**Crystals of space group Pmm2: formation energy and minimum direct gap**

Calculations with PBEsol in VASP provide the formation energy and minimum direct gap of 9 crystals of space group Pmm2, which are given in the table below.

| crystal | formation energy (eV/atom) | minimum direct gap (eV) |
|---|---|---|
| Ga2SbP | −0.1979 | 0.183 |
| Ca2LaNbO6 | −2.9653 | 2.655 |
| Ba3Sn4PbO12 | −2.1005 | 1.276 |
| TaAlPb2O6 | −2.3055 | 1.467 |
| W3SeO12 | −1.6755 | 1.029 |
| Si5Ge6Sn | 0.0408 | 0.206 |
| Ta2NbPO10 | −2.4362 | 0.849 |
| Si7Ge5 | 0.0163 | 0.386 |
| Zn3CdTe4 | −0.3869 | 0.995 |

The minimum direct gap is largest for Ca2LaNbO6, at 2.655 eV, and smallest for Ga2SbP, at 0.183 eV. The formation energy and the minimum direct gap tend to move in opposite directions: where the formation energy is higher, the minimum direct gap is usually smaller. Not every pair follows this pattern. For Ba3Sn4PbO12 the formation energy is −2.1005 eV/atom and for Ta2NbPO10 it is −2.4362 eV/atom, so Ba3Sn4PbO12 has the higher formation energy, yet the minimum direct gap of Ba3Sn4PbO12, 1.276 eV, is larger than the 0.849 eV of Ta2NbPO10. Averaged over the 5 crystals that contain oxygen, the minimum direct gap is 1.455 eV. For the remaining crystals the mean is 0.443 eV.